Listed here are 7 crystals of three elements together with their density and mean nearest-neighbour distance, which were computed with PET-OMat-S using UPET 0.3.1. The mean atomic mass needs no calculation of the crystal and is obtained from the formula alone.

```
crystal	density (g/cm³)	mean atomic mass (u)	mean nearest-neighbour distance (Å)
HfSnSe4 (P-4m2)	6.6	102	2.680
Al3InSb4 (Amm2)	4.5	85	2.717
Sc6BiSb (P-6m2)	5.4	75	3.173
MgCdSe2 (Aem2)	4.3	74	2.619
Ni2PdSi6 (I4/mmm)	5.1	44	2.379
Ge3SnO8 (Immm)	6.1	39	1.922
YAlN2 (P4/mmm)	4.9	36	2.291
```

There is a general tendency for the mean nearest-neighbour distance to be larger in crystals whose mean atomic mass is higher. This is not without exceptions. HfSnSe4, whose mean atomic mass of 102 u is higher than that of Sc6BiSb (75 u), has a mean nearest-neighbour distance of 2.680 Å, which is smaller than the 3.173 Å of Sc6BiSb.